## Formation energy and density of states near the Fermi level in crystals of two elements from calculations

The table below gives the formation energy and density of states near the Fermi level for 12 crystals of two elements. All numbers come from r2SCAN calculations run in VASP.

```
crystal             formation energy (eV/atom)  DOS within 0.2 eV of the Fermi level (states/eV per atom)
In4Ni (I4/mmm)                          -0.008                                                        0.4
Cu3Ag (Pmmn)                             0.098                                                        0.3
InAu2 (P6_3/mmc)                        -0.116                                                        0.2
Hf2Si (I4/mcm)                          -0.790                                                        0.3
MgAg (Cmcm)                             -0.156                                                        0.3
AgB (P6_3/mmc)                           0.448                                                        0.2
LiAl (Fd-3m)                            -0.209                                                        0.1
Ni3Sn (Cu3Au type)                      -0.152                                                        0.7
NbW (P4/nmm)                            -0.032                                                        0.6
GdSn3 (Cu3Au type)                      -0.421                                                        0.5
MnSi2 (P4/mmm)                           0.079                                                        0.5
V4Pd5 (I4/mmm)                          -0.188                                                        1.1
```

- Among these crystals, the formation energy is highest for AgB, with 0.448 eV/atom. It is lowest for Hf2Si, with -0.790 eV/atom.
- There is no obvious pattern linking the density of states near the Fermi level to the formation energy in these data.
- I split the table into two groups. The 3 crystals that contain silver have a mean formation energy of 0.130 eV/atom. For the rest, the mean is -0.204 eV/atom.